Below are the surface energy and work function of 11 films with (001) faces that contain silicon. All values were calculated with PBE using SIESTA 5.4.2.

| crystal | crystal structure | film | surface energy (J/m²) | work function (eV) |
|---|---|---|---|---|
| SrSi(001) | Cmcm | 10.1 Å | 0.69 | 2.3 |
| LaMnSi2(001) | Cmcm | 8.1 Å | 1.40 | 3.3 |
| TiPtSi(001) | Pnma | 3.7 Å | 2.20 | 3.7 |
| Ta3Si4Ge2(001) | C2 | 20.0 Å | 2.01 | 4.2 |
| TiSi2(001) | Cmcm | 5.3 Å | 1.76 | 4.3 |
| Ru2SiGe(001) | P2_1 | 14.5 Å | 2.14 | 4.4 |
| NiPdSi2(001) | P2_1/m | 5.9 Å | 1.77 | 4.4 |
| CoIrSiGe(001) | P2_1 | 4.8 Å | 1.30 | 4.5 |
| CoSi(001) | P2_13 | 4.4 Å | 2.04 | 4.5 |
| PdSi(001) | Pnma | 9.1 Å | 1.64 | 4.6 |
| CoNi3Si4(001) | P2_1/m | 7.7 Å | 2.04 | 5.0 |

For this set of crystals, surface energy and work function vary without any clear connection.